Here are the density and lattice parameter c of 6 crystals of space group I4/mmm that contain aluminium, as obtained from rSCAN calculations with VASP.

| crystal | density (g/cm³) | c (Å) |
|---|---|---|
| TaAl3 | 6.96 | 8.5036 |
| AlIn3 | 6.41 | 8.3893 |
| NbAl3 | 4.59 | 8.5759 |
| Al3In | 4.38 | 8.5912 |
| VAl3 | 3.80 | 8.2358 |
| TiAl3 | 3.42 | 8.5557 |

The density does not follow the lattice parameter c in any clear way across these crystals.